# Computed mean nearest-neighbour distance and minimum direct gap of crystals of three elements

We run CP2K 2026.2 with PBEsol on 14 crystals of three elements and report their calculated mean nearest-neighbour distance and minimum direct gap in the table.

| crystal | mean nearest-neighbour distance (Å) | minimum direct gap (eV) |
|---|---|---|
| HfNiSn (half-Heusler) | 2.63 | 1.079 |
| ScAuO2 (P6_3/mmc) | 2.06 | 1.854 |
| Si2GeO6 (C2) | 1.64 | 4.590 |
| RbTaN2 (R-3m) | 2.30 | 1.731 |
| ScPdSb (half-Heusler) | 2.74 | 1.191 |
| HfGeO4 (I4_1/a) | 1.85 | 4.058 |
| Cd3HgTe4 (P-43m) | 2.83 | 0.157 |
| CaTiO3 (I4/mcm) | 2.04 | 2.299 |
| ZrCoBi (half-Heusler) | 2.68 | 1.607 |
| TlBiTe2 (R-3m) | 3.21 | 0.214 |
| RbLuSe2 (R-3m) | 2.96 | 2.417 |
| KHF2 (I4/mcm) | 1.55 | 7.134 |
| ZrSiO4 (F222) | 1.74 | 4.882 |
| HfSnO4 (P2_1/c) | 2.07 | 2.180 |

Crystals with a larger mean nearest-neighbour distance mostly have a smaller minimum direct gap. RbLuSe2 and HfNiSn run against this tendency: RbLuSe2 has the larger mean nearest-neighbour distance of the two (2.96 Å against 2.63 Å), yet its minimum direct gap, 2.417 eV, is larger than that of HfNiSn, 1.079 eV. Of all entries, KHF2 has the largest minimum direct gap, at 7.134 eV, and Cd3HgTe4 has the smallest, at 0.157 eV.